Here are the distance to the site's neighbours and change in volume per atom for 12 point defects in crystals that contain nickel. All values were calculated with EAM, using LAMMPS 22 Jul 2025.

| crystal | crystal structure | defect | mean distance to neighbours (Å) | change in volume (%) |
|---|---|---|---|---|
| Zr2Ni | I4/mcm | 25% Pt | 2.8043 | 4.8 |
| TiNi | P2_1/m | 12.5% Ag, −1.5% biaxial strain in the (010) plane | 2.7429 | 2.6 |
| Ni2Pt | P-3m1 | 25% Ag, −3% biaxial strain in the (0001) plane | 2.7009 | 6.0 |
| AlNiCu2 | P2/m | 6.25% Au, +3.6% biaxial strain in the (010) plane | 2.6720 | 1.1 |
| FeNiPdPt | Pmmm | 12.5% Al | 2.6581 | 0.6 |
| Ni3Pd | Cu3Au type | 16.7% Au | 2.6301 | 7.0 |
| FeNi2Pt | Cmmm | 12.5% Pd | 2.5991 | 3.0 |
| Fe5CoNi2Pt2 | Pmm2 | 20% Cu | 2.5771 | 0.0 |
| FeNi | P4/mmm | 25% Cu | 2.5337 | 1.5 |
| Fe2Ni9Pt | P4/mmm | 11.1% Cu | 2.5269 | 0.8 |
| Fe3Ni2 | P4/mmm | 8.33% Co | 2.5141 | −0.4 |
| FeNi2 | I4/mmm | 20% Co | 2.5060 | −0.4 |

- The 7 crystals that contain iron have a mean change in volume per atom of 0.7 %, the others one of 4.3 %.
- As a rule, a larger distance to the site's neighbours goes with a larger change in volume per atom in this table, with some exceptions.
- This does not hold for TiNi with 12.5% Ag and Ni3Pd with 16.7% Au. Although TiNi with 12.5% Ag has a larger distance to the site's neighbours, 2.7429 Å against 2.6301 Å, its change in volume per atom of 2.6 % is smaller than the 7.0 % of Ni3Pd with 16.7% Au.